In this exercise we look at 8 fluorine-doped crystals that contain oxygen. For each one, the change in volume per atom and distance to the site's neighbours were calculated with MACE-MPA-0, using MACE.

| crystal | crystal structure | defect | change in volume (%) | mean distance to neighbours (Å) |
|---|---|---|---|---|
| SrLi2Nb2O7 | Cmcm | F-doped, cell of 24 atoms | 1.2 | 2.162 |
| LiCoO2 | R-3m | F-doped, cell of 28 atoms | 3.4 | 2.156 |
| LiNbO3 | R3c | F-doped, cell of 40 atoms | -0.1 | 2.239 |
| Sr2CaO3 | P-3m1 | F-doped, −2.4% biaxial strain in the (0001) plane, cell of 24 atoms | 0.8 | 2.591 |
| Al2CuO4 | spinel | F-doped, cell of 28 atoms | 1.4 | 2.157 |
| ZrHfS3O | Amm2 | F-doped, cell of 24 atoms | 1.1 | 2.365 |
| Tl2CO | P3m1 | F-doped, cell of 36 atoms | 1.2 | 2.522 |
| Mn3BiO8 | R-3m | F-doped, cell of 24 atoms | 2.2 | 2.117 |

As a rule, a larger distance to the site's neighbours tends to come with a smaller change in volume per atom in this table, though not in every case. A departure from this is found for F-doped Tl2CO and F-doped LiNbO3. Although the distance to the site's neighbours of F-doped Tl2CO is larger (2.522 Å versus 2.239 Å), its change in volume per atom is larger (1.2 % versus -0.1 %). If we sort by distance to the site's neighbours, F-doped Sr2CaO3 comes out on top with 2.591 Å and F-doped Mn3BiO8 ends up last with 2.117 Å. The distance to the site's neighbours alone does not settle the change in volume per atom. For F-doped SrLi2Nb2O7 and F-doped LiCoO2, the distance to the site's neighbours is 2.162 Å and 2.156 Å, nearly equal, but the change in volume per atom is 1.2 % and 3.4 %. Among the crystals, 3 contain lithium. Their distance to the site's neighbours averages 2.186 Å, and that of the other crystals averages 2.350 Å.